**Lattice parameter c and volume per atom of crystals of space group I4_1/a**

For 9 crystals of space group I4_1/a, we calculated the lattice parameter c and volume per atom. The calculations used PBE and were carried out in CP2K.

| crystal | c (Å) | volume per atom (Å³) |
|---|---|---|
| HfSnSe4 | 14.0085 | 25.288 |
| WPbO4 | 12.3214 | 15.652 |
| CaMoO4 | 11.6380 | 13.583 |
| CaSeO4 | 12.0250 | 13.192 |
| NiAg2O4 | 11.1975 | 12.152 |
| YVO4 | 11.3209 | 12.084 |
| ZrSnO4 | 10.8055 | 11.945 |
| HfTaO4 | 10.3192 | 11.041 |
| ZrSiO4 | 10.6600 | 10.134 |

There is a clear tendency here. The volume per atom is usually larger when the lattice parameter c is larger. CaSeO4 and CaMoO4 go against this tendency. CaSeO4 has the larger lattice parameter c, 12.0250 Å against 11.6380 Å. Yet its volume per atom is smaller, 13.192 Å³ against 13.583 Å³. Of all the crystals here, HfSnSe4 has the largest lattice parameter c, at 14.0085 Å. HfTaO4 has the smallest, at 10.3192 Å.